### Elastic constant C13 and maximum zone-centre phonon frequency without LO shift of crystals of space group P3m1: calculated values

The table below lists the elastic constant C13 and maximum zone-centre phonon frequency without LO shift of 11 crystals of space group P3m1, as they were calculated with SevenNet-0 in SevenNet 0.13.0.

| crystal | C13 (GPa) | max. phonon at Γ, no LO shift (cm⁻¹) |
|---|---|---|
| ZnInNiP | 45 | 356 |
| AlB3P2N2 | 129 | 871 |
| ZrSi3C4 | 128 | 857 |
| ZnCo3Si5 | 129 | 348 |
| InNi2CuBi | 63 | 208 |
| Ca4As2S | 21 | 287 |
| FeNiPt | 125 | 301 |
| HfTiSO | 70 | 387 |
| Zn2TeSe | 30 | 185 |
| CrMoN2 | 235 | 633 |
| Zn5CuO6 | 97 | 516 |

Where the maximum zone-centre phonon frequency without LO shift was higher, the elastic constant C13 was mostly higher too. An exception was found in Zn5CuO6 and ZnCo3Si5. Although the maximum zone-centre phonon frequency without LO shift was higher for Zn5CuO6 (516 cm⁻¹) than for ZnCo3Si5 (348 cm⁻¹), the elastic constant C13 of Zn5CuO6 was lower: 97 GPa against 129 GPa. Among the crystals of the table, AlB3P2N2 had the highest maximum zone-centre phonon frequency without LO shift, at 871 cm⁻¹, and Zn2TeSe the lowest, at 185 cm⁻¹. Calculations of this kind did not show whether all of these crystals could be made, and some of them existed only on paper.